Crystals that contain zinc: density and elastic constant C33

Calculated with PBEsol in VASP, the density and elastic constant C33 of 6 crystals that contain zinc are listed here.

```
crystal,density (g/cm³),C33 (GPa)
ZnPb2Te3 (P-3m1),8.078,74
Zn2HgTe2S (P3m1),6.321,97
MgZn2CdSe2S2 (P3m1),4.411,111
ZnS (R3m),4.205,148
ZnGaNi2 (P4/mmm),8.970,176
MgZn2O3 (P3m1),4.737,225
```

Knowing the density of a crystal here says little about its elastic constant C33. For the 3 crystals that contain sulfur, the density averages 4.979 g/cm³. The remaining crystals average 7.262 g/cm³. Density ranges from 4.205 g/cm³ for ZnS to 8.970 g/cm³ for ZnGaNi2.